Density, shear modulus and Poisson's ratio of crystals of four elements

Here we have 6 crystals of four elements, and the table gives their density, shear modulus and Poisson's ratio as we calculate them with PBEsol in GPAW 26.7.0.

| crystal | structure | density (g/cm³) | shear modulus (GPa) | Poisson's ratio |
|---|---|---|---|---|
| Rb2ZnNiCl6 | P-3m1 | 3.5 | 6 | 0.365 |
| Li4ZnCdCl8 | F-43m | 2.9 | 13 | 0.337 |
| SrCaW2O8 | I-4 | 6.3 | 33 | 0.313 |
| ZnCu2SiS4 | I-4 | 4.1 | 37 | 0.320 |
| ZnIn4CdO8 | F-43m | 6.8 | 51 | 0.344 |
| BaZr2SnO6 | Pmm2 | 6.1 | 64 | 0.293 |

The table shows a clear tendency. Crystals whose density is higher mostly have a shear modulus that is higher too. One exception shows up with Rb2ZnNiCl6 and Li4ZnCdCl8: Rb2ZnNiCl6 has the higher density (3.5 g/cm³ against 2.9 g/cm³), and still its shear modulus is lower, 6 GPa against 13 GPa. ZnIn4CdO8 has the highest density in the table, 6.8 g/cm³, and Li4ZnCdCl8 has the lowest, 2.9 g/cm³. Averaging the density over the 3 crystals that contain oxygen gives 6.4 g/cm³. Over the remaining crystals it gives 3.5 g/cm³.